# Films that contain aluminium: minimum direct gap, ionisation energy and electron affinity

The table below lists minimum direct gap, ionisation energy and electron affinity for 18 films that contain aluminium, calculated with LDA in Quantum ESPRESSO. Before these calculations, the structures were relaxed with PBE, which is not the method used here.

| crystal | crystal structure | film | minimum direct gap (eV) | ionisation energy (eV) | electron affinity (eV) |
|---|---|---|---|---|---|
| Al2CO(010) | Ima2 | 7.8 Å | 0.52 | 4.5 | 3.9 |
| InAlSb2(11-20) | R3m | 11.4 Å | 0.62 | 4.9 | 4.3 |
| AlInSbAs(11-20) | R3m | 8.8 Å | 0.82 | 5.1 | 4.3 |
| Al4SbAsP2(11-20) | R3m | 10.1 Å | 0.83 | 5.2 | 4.8 |
| AlGaInAs3(11-20) | P3m1 | 10.4 Å | 0.84 | 5.2 | 4.4 |
| Sc2AlIn2N5(010) | Imm2 | 9.2 Å | 1.01 | 4.5 | 3.6 |
| MgAl2N2(11-20) | R-3m | 9.1 Å | 1.03 | 4.3 | 3.4 |
| Al5SbAs3P(11-20) | R3m | 8.2 Å | 1.24 | 5.4 | 4.4 |
| AlB2P3(110) | Cmc2_1 | 15.5 Å | 1.38 | 5.2 | 4.3 |
| AlAs(10-10) | wurtzite | 14.0 Å | 1.48 | 5.5 | 4.1 |
| ScAl2InO6(010) | P2_1/c | 10.3 Å | 1.64 | 6.4 | 4.8 |
| Al2BN3(100) | Cmc2_1 | 4.5 Å | 1.76 | 4.8 | 3.1 |
| GaAlP2(11-20) | P3m1 | 9.7 Å | 1.79 | 5.8 | 4.3 |
| GaAlN2(11-20) | P3m1 | 9.5 Å | 2.21 | 6.1 | 3.9 |
| Al3PN2(110) | Cmc2_1 | 10.1 Å | 2.41 | 5.8 | 3.7 |
| AlN(0001) | – | 15 Å, Al at the surface | 3.30 | 5.5 | 2.3 |
| Al2O3(0001) | R-3c | 4.4 Å | 3.35 | 5.9 | 2.6 |
| TaAlO4(110) | C2/m | 3.6 Å | 4.12 | 7.7 | 3.6 |

Among these crystals the minimum direct gap is largest for TaAlO4(110) (4.12 eV) and smallest for Al2CO(010) (0.52 eV). In general, the minimum direct gap is larger where the ionisation energy is higher. Compared with AlN(0001), ScAl2InO6(010) has a higher ionisation energy, 6.4 eV against 5.5 eV. Its minimum direct gap, however, is smaller: 1.64 eV against 3.30 eV.